# Crystals of space group Pc that contain sulfur: volume per atom and band gap

The table lists 6 crystals of space group Pc that contain sulfur with their volume per atom and band gap. Every value comes from my PBEsol calculations in VASP 6.6.1.

```
crystal    volume per atom (Å³)  band gap (eV)
Li2Ga2S3O                  17.2          2.909
CaZrCu2S4                  17.2          0.810
ZrSnS4                     20.5          0.288
As4SeS                     21.0          0.000
Sb4SeS                     25.7          0.000
Bi4SeS                     28.2          0.000
```

If I take only the 3 crystals that contain selenium, the band gap averages 0.000 eV. The others average 1.336 eV. I see a general trend: a larger band gap usually comes with a smaller volume per atom.